### Computed density and Debye temperature of crystals of space group P3m1

Using MACE and MACE-MPA-0, the density and Debye temperature were calculated for 12 crystals of space group P3m1. The results are tabulated below. The mean atomic mass column follows from the formula of each crystal and is included for reference.

```
crystal       density (g/cm³)  mean atomic mass (u)  elastic Debye temperature (K)
Al2Ga3InN6              5.334                  38.5                         596.84
BaSr2Ti2SnO9            5.712                  44.7                         574.11
Co2NiRh                 9.673                  69.9                         462.08
ZrTaAlC                 8.247                  77.8                         439.08
AlGaInP3                3.712                  50.7                         376.16
LuYO3                   7.802                  62.4                         354.66
ZnBeTe2                 5.197                  82.4                         251.79
ScCuTe2                 5.744                  90.9                         220.58
Ta4SnPbC4              10.907                 109.8                         191.72
InCuAg2                 8.955                  98.5                         186.97
Mg2ZnCdAgAu             7.811                  88.5                         168.33
CaZnTeSe                3.898                  78.0                         144.14
```

The highest Debye temperature in the table belongs to Al2Ga3InN6 (596.84 K), and the lowest to CaZnTeSe (144.14 K). A higher mean atomic mass usually goes with a lower Debye temperature in this table. A case that does not fit is the comparison of ScCuTe2 (mean atomic mass 90.9 u, Debye temperature 220.58 K) with CaZnTeSe (mean atomic mass 78.0 u, Debye temperature 144.14 K), where the higher mean atomic mass is accompanied by a higher Debye temperature. Another exception concerns Co2NiRh and AlGaInP3. Although the mean atomic mass of Co2NiRh (69.9 u) is higher than that of AlGaInP3 (50.7 u), the Debye temperature of Co2NiRh (462.08 K) is higher than that of AlGaInP3 (376.16 K). Of the crystals in the table, 3 contain zinc. Their mean Debye temperature is 188.09 K, while that of the rest is 378.02 K.